Densities of crystals of space group P-4m2

The table lists densities for 19 crystals of space group P-4m2, calculated with PBEsol+D3(BJ) in SIESTA 5.4.2. The mean atomic mass is fixed by the formula and is not a result of the runs.

| crystal | mean atomic mass (u) | density (g/cm³) |
|---|---|---|
| MgCu2F12 | 25 | 3.4 |
| Na2MgS2 | 27 | 1.9 |
| MgZnO2 | 30 | 4.3 |
| GaBP2 | 36 | 3.8 |
| Ba2Na2H3F3 | 38 | 4.4 |
| GaAlP2 | 40 | 3.3 |
| SiSnC2 | 43 | 5.5 |
| MgCdS2 | 50 | 3.6 |
| AlInP2 | 51 | 3.8 |
| CsLiSnN2 | 57 | 5.1 |
| Ga2AsP | 61 | 4.8 |
| GaAlAs2 | 62 | 4.5 |
| In2AsP | 84 | 5.3 |
| GaAlSb2 | 85 | 5.0 |
| MgHgSe2 | 96 | 5.8 |
| SiSn3 | 96 | 5.3 |
| MgCdTe2 | 98 | 4.9 |
| ZnHgSe2 | 106 | 7.2 |
| Cd2TeSe | 108 | 6.0 |

Mean atomic mass tends to be higher where density is higher. SiSnC2 and GaAlAs2 go against this: SiSnC2 has the higher density (5.5 g/cm³ against 4.5 g/cm³) but the lower mean atomic mass (43 u against 62 u). Volume per atom: 22.605 Å³ for GaAlAs2, 12.851 Å³ for SiSnC2. Because of this, GaAlAs2 is less dense than SiSnC2 even though its atoms are heavier. The same holds for In2AsP and MgCdTe2, with 5.3 g/cm³ and 4.9 g/cm³ for density, and 84 u and 98 u for mean atomic mass. So In2AsP combines the higher density with the lower mean atomic mass. MgCdTe2 has the heavier atoms but is less dense than In2AsP, because its atoms take up more room (33.143 Å³ per atom against 26.510 Å³). Of all entries, ZnHgSe2 has the highest density, 7.2 g/cm³, and Na2MgS2 the lowest density, 1.9 g/cm³.